### Computed values for crystals that contain magnesium: band gap, volume per atom and Fermi velocity

Below are the band gap, volume per atom and Fermi velocity of 9 crystals that contain magnesium. None of these numbers comes from experiment. They were all calculated in GPAW at the PBEsol level.

| crystal | band gap (eV) | volume per atom (Å³) | mean Fermi velocity (×10⁵ m/s) |
|---|---|---|---|
| MgZrSb2 (R-3m) | 0.00 | 24.828 | 5.523 |
| MgSi2 (CdI2 type) | 0.00 | 19.033 | 8.754 |
| MgPb (Pmma) | 0.00 | 25.090 | 11.447 |
| MgPb (C2/m) | 0.00 | 25.270 | 9.337 |
| LaMg (CsCl type) | 0.00 | 29.839 | 3.752 |
| MgAgAuSn (F-43m) | 0.00 | 18.972 | 8.836 |
| MgSiBi2 (P3m1) | 0.00 | 33.204 | 3.548 |
| MgTl (CsCl type) | 0.00 | 23.433 | 13.420 |
| MgCoO2 (P4/mmm) | 0.00 | 9.626 | 2.654 |

In this table, knowing the Fermi velocity of a crystal tells you little about its volume per atom. The two are not clearly linked. Which crystal has the largest volume per atom? It is MgSiBi2, at 33.204 Å³. The smallest belongs to MgCoO2, at 9.626 Å³. Expect the measured band gap to be larger than the one from PBEsol. That is the usual case.